Exercise: comparing lattice parameter a and formation energy across crystals of space group Pmmm that contain selenium

We start from a table of 17 crystals of space group Pmmm that contain selenium. The columns give the lattice parameter a and formation energy, which were obtained from PBEsol calculations run in VASP 6.6.1. The mean atomic mass is not a result of the calculations. It follows directly from the chemical formula.

| crystal | a (Å) | mean atomic mass (u) | formation energy (eV/atom) |
|---|---|---|---|
| Mg3CdTe2Se2 | 4.067 | 75 | −0.8136 |
| Ti2NbVSe8 | 3.412 | 73 | −0.7969 |
| ZrHfSiSnSe8 | 3.781 | 87 | −0.6390 |
| Mg2Cd2Te3Se | 4.101 | 92 | −0.5999 |
| Na3InSe2 | 4.102 | 57 | −0.5749 |
| Pb8Se5S3 | 4.260 | 134 | −0.5333 |
| Pb4TeSe2S | 4.323 | 143 | −0.4798 |
| Sn2Pb2TeSe2S | 4.275 | 121 | −0.4298 |
| Pb4Te2SeS | 4.416 | 149 | −0.4006 |
| Sn4TeSe2S | 4.217 | 99 | −0.3946 |
| SnPb3Te2Se2 | 4.423 | 144 | −0.3930 |
| Sn4TeSeS2 | 4.204 | 93 | −0.3595 |
| CdHg2SnSe4 | 4.064 | 119 | −0.2957 |
| Ge3SnSe4 | 4.002 | 82 | −0.2729 |
| Ge4TeSe2S | 3.953 | 76 | −0.1813 |
| Si2GeSnSe8 | 3.748 | 73 | −0.0628 |
| SiGeSn2Se8 | 3.846 | 81 | −0.0541 |

The largest lattice parameter a in the table belongs to SnPb3Te2Se2 (4.423 Å). The smallest belongs to Ti2NbVSe8 (3.412 Å). There is a clear tendency here: where the lattice parameter a is larger, the mean atomic mass is usually higher too. A departure from this is found for Na3InSe2 and ZrHfSiSnSe8. Although the lattice parameter a of Na3InSe2 is larger (4.102 Å versus 3.781 Å), its mean atomic mass is lower (57 u versus 87 u). The lattice parameter a alone does not settle the mean atomic mass. For Na3InSe2 and CdHg2SnSe4, the lattice parameter a is 4.102 Å and 4.064 Å, nearly equal, but the mean atomic mass is 57 u and 119 u. Splitting the table helps here. The 5 crystals that contain lead average 4.339 Å in lattice parameter a, while the rest average 3.958 Å. Going down the group in the series Ge4TeSe2S 3.953 Å, Sn4TeSe2S 4.217 Å, Pb4TeSe2S 4.323 Å, the lattice parameter a grows steadily from one crystal to the next. These calculations say nothing about whether each crystal can be made, and a few exist only on paper.